# Calculated electron affinity and minimum direct gap of films that contain chlorine

Calculations with LAK, performed in VASP, provide the electron affinity and minimum direct gap of the 9 films that contain chlorine gathered in the following table. All calculations start from crystal structures that were first relaxed with PBEsol.

| crystal | crystal structure | film | electron affinity (eV) | minimum direct gap (eV) |
|---|---|---|---|---|
| LiAg2BrCl2(11-20) | P3m1 | 5.8 Å | 4.0 | 2.694 |
| NaCl(110) | rock salt | 15.8 Å | 1.5 | 5.184 |
| AgBi2S3Cl(010) | P2_1/m | 9.9 Å | 3.9 | 1.609 |
| CsHClF(010) | Ima2 | 3.4 Å | 1.2 | 5.767 |
| Cs2BrCl(11-20) | R-3m | 5.0 Å | 1.0 | 4.822 |
| BaPCl(010) | Cc | 4.7 Å | 2.2 | 1.746 |
| BaCaH2Cl2(100) | – | 9 Å, Ca at the surface | 1.8 | 4.594 |
| Sr2ICl3(010) | – | 13 Å, I at the surface | 2.7 | 4.225 |
| LiCl(001) | rock salt | 12.8 Å | 0.7 | 6.824 |

A larger electron affinity generally goes along with a smaller minimum direct gap in this set. An example of an exception is provided by LiAg2BrCl2(11-20) and AgBi2S3Cl(010). The electron affinity is larger for LiAg2BrCl2(11-20) (4.0 eV) than for AgBi2S3Cl(010) (3.9 eV), but the minimum direct gap is larger for LiAg2BrCl2(11-20), at 2.694 eV against 1.609 eV. At one end of the range stands LiAg2BrCl2(11-20), with an electron affinity of 4.0 eV, and at the other LiCl(001), with 0.7 eV.